### Density and density of states near the Fermi level for a set of crystals that contain nickel

This table holds calculated values for 9 crystals that contain nickel. It gives their density and density of states near the Fermi level. LAK in VASP was used. The mean atomic mass comes from the formula, not from the calculations.

| crystal | structure | density (g/cm³) | DOS within 0.2 eV of the Fermi level (states/eV per atom) | mean atomic mass (u) |
|---|---|---|---|---|
| GaNi5As | P4/mmm | 8.301 | 0.24 | 62.59 |
| CoNi3 | Cu3Au type | 8.706 | 1.43 | 58.75 |
| Al2NiRu | P4/mmm | 6.854 | 0.33 | 53.43 |
| TiNiSb | half-Heusler | 7.066 | 0.92 | 76.11 |
| MgNiSb | half-Heusler | 5.976 | 0.48 | 68.25 |
| BeNi | CsCl type | 6.303 | 0.45 | 33.85 |
| Ta2Ni3Ru3 | Pmmm | 12.566 | 0.82 | 105.15 |
| Ni2Ru2SiGe | P4mm | 8.774 | 0.31 | 70.04 |
| ZrAlNi2 | Heusler | 6.697 | 0.80 | 58.90 |

The density of states near the Fermi level varies without a clear pattern as the mean atomic mass changes. The density of states near the Fermi level is highest for CoNi3 (1.43 states/eV per atom) and lowest for GaNi5As (0.24 states/eV per atom). Compare CoNi3 (mean atomic mass 58.75 u) with ZrAlNi2 (mean atomic mass 58.90 u). The mean atomic mass is nearly the same. The density of states near the Fermi level is not: 1.43 states/eV per atom against 0.80 states/eV per atom.